Listed below are the band gaps of 7 crystals that contain caesium, as calculated in GPAW with HSE06@PBE. The crystal structures used in these calculations had previously been relaxed with PBEsol. Whereas the other quantities were calculated, the mean atomic mass is fixed by the chemical formula.

| crystal | structure | band gap (eV) | mean atomic mass (u) |
|---|---|---|---|
| CsAlF4 | I-4m2 | 9.01 | 39.31 |
| CsS3Cl | R3m | 2.98 | 52.91 |
| Cs2PtF6 | Fm-3m | 4.90 | 63.88 |
| Cs3Bi2Cl9 | P321 | 3.85 | 81.12 |
| CsSnBr2Cl | Pmmm | 2.37 | 89.38 |
| CsGeI2Br | Pmmm | 1.96 | 107.85 |
| Cs2GeSnI6 | P4/m | 0.66 | 121.86 |

- A tendency can be observed for the mean atomic mass to be lower in crystals whose band gap is larger, though not without exceptions.
- The tendency does not hold for Cs2PtF6 and CsS3Cl. The band gap is 4.90 eV for Cs2PtF6 and 2.98 eV for CsS3Cl, but the mean atomic mass of Cs2PtF6, 63.88 u, is higher than the 52.91 u of CsS3Cl.
- Among these crystals, the band gap is largest for CsAlF4 (9.01 eV) and smallest for Cs2GeSnI6 (0.66 eV).